## Minimum direct gap, electron affinity and ionisation energy of films that contain lithium

What follows is a table of 8 films that contain lithium. The minimum direct gap, electron affinity and ionisation energy given for each were calculated in CP2K 2026.2 with PBE+D3(BJ). The geometry of each crystal comes from an earlier relaxation with PBE, which is a different method from the one used here.

| crystal | crystal structure | film | minimum direct gap (eV) | electron affinity (eV) | ionisation energy (eV) |
|---|---|---|---|---|---|
| LiCl(10-10) | wurtzite | 13.6 Å | 5.72 | 1.919 | 7.6 |
| CsLiTeO4(100) | I-4 | 6.0 Å | 3.10 | 2.610 | 5.7 |
| LiAlO2(11-20) | R-3m | 4.2 Å | 2.49 | 2.751 | 5.2 |
| LiAlS2(11-20) | R3m | 5.7 Å | 2.00 | 4.201 | 6.2 |
| LiZnP(110) | – | 14 Å, Li at the surface | 1.32 | 3.022 | 4.2 |
| Li5Zn7In2P7(110) | – | 14 Å, In at the surface | 0.96 | 3.045 | 3.9 |
| Li5Zn7Ag2P7(110) | – | 14 Å, Ag at the surface | 0.58 | 4.039 | 4.6 |
| Li5Zn7Cu2P7(110) | – | 14 Å, Cu at the surface | 0.56 | 4.270 | 4.8 |

A larger minimum direct gap mostly goes together with a smaller electron affinity in this table, although some crystals depart from this. Compare LiAlS2(11-20) with Li5Zn7In2P7(110). The minimum direct gap is 2.00 eV for LiAlS2(11-20) and 0.96 eV for Li5Zn7In2P7(110), so that of LiAlS2(11-20) is larger. Even so, the electron affinity of LiAlS2(11-20), 4.201 eV, is larger than that of Li5Zn7In2P7(110), 3.045 eV. Of all the crystals in the table, LiCl(10-10) has the largest minimum direct gap, 5.72 eV, and Li5Zn7Cu2P7(110) the smallest, 0.56 eV. Averaged over the 4 crystals that contain zinc, the minimum direct gap comes to 0.85 eV, compared with 3.33 eV for the rest.